**Results for films that contain zinc: minimum direct gap, electron affinity and ionisation energy**

You'll find 6 films that contain zinc listed below together with their minimum direct gap, electron affinity and ionisation energy, each calculated with HSEsol using the unnamed plane-wave code. The crystal structures themselves come from an earlier relaxation with HSE06.

```
crystal           crystal structure    film  minimum direct gap (eV)  electron affinity (eV)  ionisation energy (eV)
ZnGeO3(001)                    Pnma  10.0 Å                      3.2                     5.0                    8.13
Zn2GeSnAs4(100)                 I-4   5.7 Å                      0.5                     4.7                    5.21
MgZn2Hg2Te5(100)              I-4m2   6.7 Å                      1.7                     3.8                    5.46
Zn4CdTeSe4(100)                Imm2   8.2 Å                      2.4                     3.7                    6.02
Zn4CdTe4Se(100)                Imm2   8.6 Å                      2.5                     3.4                    5.91
MgZn2N2(10-11)                P-3m1  10.2 Å                      1.2                     3.1                    4.27
```

- On the whole, crystals with a larger minimum direct gap also have a higher ionisation energy, though not without exceptions.
- Zn4CdTe4Se(100) has a larger minimum direct gap than Zn4CdTeSe4(100) (2.5 eV against 2.4 eV), but its ionisation energy, 5.91 eV, is lower than that of Zn4CdTeSe4(100), 6.02 eV.
- Of all the crystals here, ZnGeO3(001) has the largest minimum direct gap (3.2 eV) and Zn2GeSnAs4(100) the smallest (0.5 eV).